### Table of longitudinal speed of sound, Debye temperature, Young's modulus and bulk modulus for crystals that contain zirconium

We calculated the longitudinal speed of sound, Debye temperature, Young's modulus and bulk modulus of 7 crystals that contain zirconium. The method was SevenNet-0. The program was SevenNet. The results are collected in the table below.

| crystal | longitudinal speed of sound (km/s) | elastic Debye temperature (K) | Young's modulus (GPa) | bulk modulus (GPa) |
|---|---|---|---|---|
| Zr2Sn2Te3SeS4 (Cm) | 2.718 | 149 | 24 | 24 |
| ZrHf3Se8 (Amm2) | 3.990 | 179 | 48 | 95 |
| ZrHf3Mn8 (P3m1) | 4.476 | 222 | 75 | 173 |
| ZrHfTiNbSi4 (Pm) | 5.915 | 396 | 159 | 151 |
| ZrZnO3 (R3c) | 6.620 | 478 | 162 | 165 |
| ZrTi2RuO8 (Immm) | 7.674 | 557 | 190 | 202 |
| Zr2HfN3 (P-3m1) | 6.569 | 474 | 261 | 268 |

The longitudinal speed of sound is highest for ZrTi2RuO8. Its value is 7.674 km/s. The longitudinal speed of sound is lowest for Zr2Sn2Te3SeS4. Its value is 2.718 km/s. Sort the crystals by Debye temperature. Then sort them by longitudinal speed of sound. Both lists come out exactly the same.